**Crystals of space group Immm that contain selenium: calculated shear modulus and transverse speed of sound**

Using VASP with PBEsol, the shear modulus and transverse speed of sound were calculated for 11 crystals of space group Immm that contain selenium, and the table below presents them side by side. The mean atomic mass given in the table is not a result of the calculations but follows directly from the chemical formula.

```
crystal    mean atomic mass (u)  shear modulus (GPa)  transverse speed of sound (km/s)
Mg5Se4S                   46.95                46.21                             3.412
Ca5Se4S                   54.83                35.89                             3.124
Mg3Te2Se                  67.85                35.67                             2.751
Mg3Zn2Se5                 59.85                37.59                             2.716
Mg2SnSe3                  67.37                33.08                             2.586
Ba5Se4S                  103.46                23.33                             2.162
SnPb2Se2S                120.52                31.33                             2.050
Sr2PdSe3                  86.43                22.71                             2.039
Pb3SeS2                  127.45                31.55                             1.992
Rb6TeSe2                  88.71                 6.46                             1.398
Rb6Te2Se                  94.11                 6.01                             1.348
```

Crystals with a higher transverse speed of sound tend to have a higher shear modulus as well, although this is a tendency rather than a strict rule. Compare Ba5Se4S with Pb3SeS2: Ba5Se4S has the higher transverse speed of sound, 2.162 km/s against 1.992 km/s, while its shear modulus of 23.33 GPa is lower than the 31.55 GPa of Pb3SeS2.